### A table of distance to the site's neighbours and change in volume per atom for point defects in crystals that contain silicon

Calculations with PET-OMat-S in UPET supply the distance to the site's neighbours and change in volume per atom of 9 point defects in crystals that contain silicon, which the following table sets side by side.

<table>
<tr><th>crystal</th><th>crystal structure</th><th>defect</th><th>mean distance to neighbours (Å)</th><th>change in volume (%)</th></tr>
<tr><td>Ti3NiSi4</td><td>Pmc2_1</td><td>16.7% Ta</td><td>2.663</td><td>0.27</td></tr>
<tr><td>NaAlSi</td><td>P4/nmm</td><td>Ge-doped, cell of 24 atoms</td><td>2.626</td><td>0.38</td></tr>
<tr><td>NiSi</td><td>P2_13</td><td>25% Al</td><td>2.527</td><td>11.70</td></tr>
<tr><td>Si2GeSn</td><td>P-4m2</td><td>As-doped, cell of 32 atoms</td><td>2.506</td><td>0.22</td></tr>
<tr><td>MgGa2SiN4</td><td>I-42m</td><td>Cd-doped, cell of 40 atoms</td><td>2.214</td><td>2.13</td></tr>
<tr><td>Si3N4</td><td>I-43d</td><td>16.7% In</td><td>2.043</td><td>10.76</td></tr>
<tr><td>Si</td><td>R-3</td><td>3.12% C, −1% biaxial strain in the (0001) plane</td><td>1.993</td><td>-1.33</td></tr>
<tr><td>SiC</td><td>Cm</td><td>Al-doped, cell of 24 atoms</td><td>1.966</td><td>1.31</td></tr>
<tr><td>SiO2</td><td>P3_221</td><td>8.33% Au</td><td>1.957</td><td>2.87</td></tr>
</table>

We find no obvious pattern linking the distance to the site's neighbours to the change in volume per atom across the table. No crystal here has a change in volume per atom above that of NiSi with 25% Al, 11.70 %, and none falls below that of Si with 3.12% C, -1.33 %.